The numbers below are calculated, not measured. They give effective electron mass, formation energy and volume per atom for 17 crystals of space group Amm2, from PBEsol runs in Quantum ESPRESSO 7.5.

```
crystal       electron mass (mₑ)  formation energy (eV/atom)  volume per atom (Å³)
SrTi2PbO6                  0.707                      -2.839                  12.1
SrHf2PbO6                  0.743                      -3.056                  13.8
HfSi3C4                    0.440                      -0.043                  11.7
MgZn2CdO4                  0.176                      -1.607                  13.4
Zn2Cd2TeSeS2               0.086                      -0.559                  24.8
TaSbO5                     0.470                      -2.052                  13.8
Mg2Cd2TeSeS2               0.156                      -0.849                  26.8
Sr2ScNbO6                  1.199                      -3.177                  13.2
SrZr2PbO6                  0.710                      -2.971                  14.0
CaZn2CdO4                  0.202                      -1.670                  14.7
Mg4H7F                     0.453                      -0.624                  10.2
CaCdS2O8                   0.521                      -1.883                  12.4
ZrHf2Pb3O9                 0.335                      -2.607                  14.3
SrCaTi2O6                  0.633                      -3.242                  11.7
TaNbAg2O6                  0.792                      -1.867                  16.7
HfPN3                      0.519                      -1.005                  14.3
Al4As3P                    0.300                      -0.466                  22.3
```

Zn2Cd2TeSeS2 has the smallest effective electron mass here, 0.086 mₑ. At the other end is Sr2ScNbO6, with 1.199 mₑ. There is a rough inverse trend. A higher formation energy mostly comes with a smaller effective electron mass. Compare HfSi3C4 with MgZn2CdO4. HfSi3C4 has a higher formation energy (-0.043 eV/atom against -1.607 eV/atom). Its effective electron mass, though, is larger: 0.440 mₑ against 0.176 mₑ. Of these crystals, 5 contain strontium. Their mean effective electron mass is 0.798 mₑ, against 0.371 mₑ for the rest. These calculations do not show whether all of these crystals can be made. Some exist only on paper.